Here are 8 crystals of three elements. Their band gap and effective electron mass were calculated with r2SCAN in VASP. Geometries come from an earlier relaxation with rev-vdW-DF2. The mean atomic mass column is taken from the formula, not calculated.

```
crystal   structure  mean atomic mass (u)  band gap (eV)  electron mass (mₑ)
ZnSnO2         C2/m                  54.0            0.9                 0.2
InPO3           R3m                  38.8            1.4                 0.2
Ge4Se3S      Cmc2_1                  69.9            1.0                 0.2
SnPb3I8        P3m1                 146.3            2.3                 0.4
Ca3SnI8        P3m1                 104.5            2.4                 0.4
NaPO3           R3m                  20.4            3.4                 0.6
MoBr2O2          Cc                  57.6            1.3                 1.0
Sc4CdTe7      P-3m1                  98.8            0.5                 2.3
```

In this set, the effective electron mass shows no clear trend with the mean atomic mass.